**Table of surface energy, mean nearest-neighbour distance, density of states near the Fermi level and work function for films with (100) faces**

This table holds 7 films with (100) faces. Each row gives the surface energy, mean nearest-neighbour distance, density of states near the Fermi level and work function, calculated with PBE in GPAW 26.7.0.

```
crystal,crystal structure,film,surface energy (J/m²),mean nearest-neighbour distance (Å),DOS within 0.2 eV of the Fermi level (states/eV per atom),work function (eV)
YB4(100),P4/mbm,14.2 Å,2.49,1.8799,0.22,3.69
ZnCu2(100),C2/m,11.8 Å,1.29,2.5478,0.31,4.27
KMnP(100),P4/nmm,3.8 Å,0.65,2.5488,0.56,3.29
Mn2Al5(100),P4/mbm,13.2 Å,1.65,2.5983,0.57,4.13
Al5Co2(100),C2/m,4.2 Å,1.73,2.5755,0.70,4.41
Nb3Ga2(100),P4/mbm,10.4 Å,2.47,2.6287,0.77,4.21
TiAl4(100),C2/m,3.6 Å,1.44,2.7828,1.05,4.42
```

The mean nearest-neighbour distance of TiAl4(100) is 2.7828 Å. This is the largest value here. The smallest value belongs to YB4(100), at 1.8799 Å. The table shows a trend. The density of states near the Fermi level is usually higher in crystals whose mean nearest-neighbour distance is larger. An exception is Mn2Al5(100) against Al5Co2(100). Its mean nearest-neighbour distance is larger (2.5983 Å against 2.5755 Å), yet its density of states near the Fermi level is lower (0.57 states/eV per atom against 0.70 states/eV per atom). A similar mean nearest-neighbour distance does not mean a similar density of states near the Fermi level. ZnCu2(100) has 2.5478 Å and Al5Co2(100) has 2.5755 Å, but the density of states near the Fermi level is 0.31 states/eV per atom for ZnCu2(100) and 0.70 states/eV per atom for Al5Co2(100).